## Calculated minimum direct gap, effective electron mass and formation energy for crystals of space group P3

The table below lists the minimum direct gap, effective electron mass and formation energy of 11 crystals of space group P3, all calculated with PBEsol in VASP. Not every crystal in this set is necessarily one that can be made. Calculations like these do not settle that question, and some of the entries exist only on paper.

| crystal | minimum direct gap (eV) | electron mass (mₑ) | formation energy (eV/atom) |
|---|---|---|---|
| YGaIn4N6 | 0.741 | 0.115 | -0.3806 |
| CaLi2MgAsPO8 | 4.353 | 0.578 | -2.3946 |
| Ba2SrSi6N2O12 | 4.905 | 0.465 | -2.7826 |
| Na6S5O | 1.227 | 0.404 | -0.8922 |
| Li2MgPbAsPO8 | 4.435 | 0.707 | -2.1136 |
| ScGaIn4N6 | 0.864 | 0.150 | -0.3943 |
| HfSi3O8 | 5.091 | 0.619 | -2.9785 |
| Si3GeO8 | 4.755 | 0.624 | -2.5705 |
| CsRbSn2Pb2O7 | 2.873 | 0.922 | -1.4754 |
| SiGeSn2O8 | 2.741 | 0.504 | -1.7923 |
| SiGePb2O8 | 1.354 | 0.516 | -1.3660 |

On the whole, the formation energy goes down as the minimum direct gap goes up: where the minimum direct gap is larger, the formation energy tends to be lower. The tendency does not hold everywhere. Compare Li2MgPbAsPO8 and CaLi2MgAsPO8: the minimum direct gap is 4.435 eV for Li2MgPbAsPO8 and 4.353 eV for CaLi2MgAsPO8, while the formation energy is -2.1136 eV/atom for Li2MgPbAsPO8 and -2.3946 eV/atom for CaLi2MgAsPO8, so the formation energy of Li2MgPbAsPO8 is higher. The formation energy spans from -2.9785 eV/atom for HfSi3O8 to -0.3806 eV/atom for YGaIn4N6.